The effective electron mass and Debye temperature of crystals that contain selenium

The following table gathers the effective electron mass and Debye temperature of 8 crystals that contain selenium. All values come from calculations with r2SCAN, carried out in GPAW 26.7.0.

| crystal | structure | electron mass (mₑ) | elastic Debye temperature (K) |
|---|---|---|---|
| BeSe | wurtzite | 0.39 | 462.4 |
| ZnAlPSe | R3m | 0.36 | 386.8 |
| Ga2GeSe | I-42d | 0.05 | 304.8 |
| LiGa3As2Se2 | P-4m2 | 0.11 | 288.5 |
| Al2GaCd3As3Se3 | Cm | 0.10 | 269.3 |
| MgSe | wurtzite | 0.22 | 258.8 |
| BaSe | rock salt | 0.41 | 217.2 |
| NaGa2AgSe4 | I-4 | 0.16 | 184.4 |

Of the crystals in the table, BaSe has the largest effective electron mass, 0.41 mₑ, and Ga2GeSe the smallest, 0.05 mₑ. For these crystals, knowing the Debye temperature tells us little about the effective electron mass, since the two are not clearly related here.